Crystals that contain strontium, volume per atom and Poisson's ratio

Below are volume per atom and Poisson's ratio of 18 crystals that contain strontium, calculated with PET-OMat-S using UPET 0.3.1.

```
crystal               volume per atom (Å³)  Poisson's ratio
SrGaSi (Pmna)                       24.145             0.24
SrVAs2 (P2_1/c)                     27.350             0.39
SrSnS2 (P2_1/c)                     27.460             0.26
SrAlGa3 (I-4m2)                     21.724             0.34
SrY2CoO5 (Immm)                     13.594             0.29
Sr2CaAsBr3 (P4/mmm)                 33.980             0.25
SrCoCO2 (P4/mmm)                    12.025             0.37
SrTaSeO2 (P4/mmm)                   17.613             0.33
SrSi2 (I4_1/amd)                    23.041             0.24
Sr2PdWO6 (Fm-3m)                    13.731             0.32
Sr4Ca2Li3Pt3 (P1)                   31.232             0.25
SrLiAlIn2P4 (P-42m)                 25.376             0.36
Sr4Al3GaSi4H4 (P3m1)                19.059             0.18
SrAlPt (P-6m2)                      25.060             0.38
RbKBaSr5 (Amm2)                     60.991             0.29
SrFe2PbO6 (P4/mmm)                  12.029             0.25
SrCa (Pmma)                         48.280             0.32
SrGaAg2 (R-3m)                      25.190             0.32
```

In this set, the Poisson's ratio shows no clear trend with the volume per atom.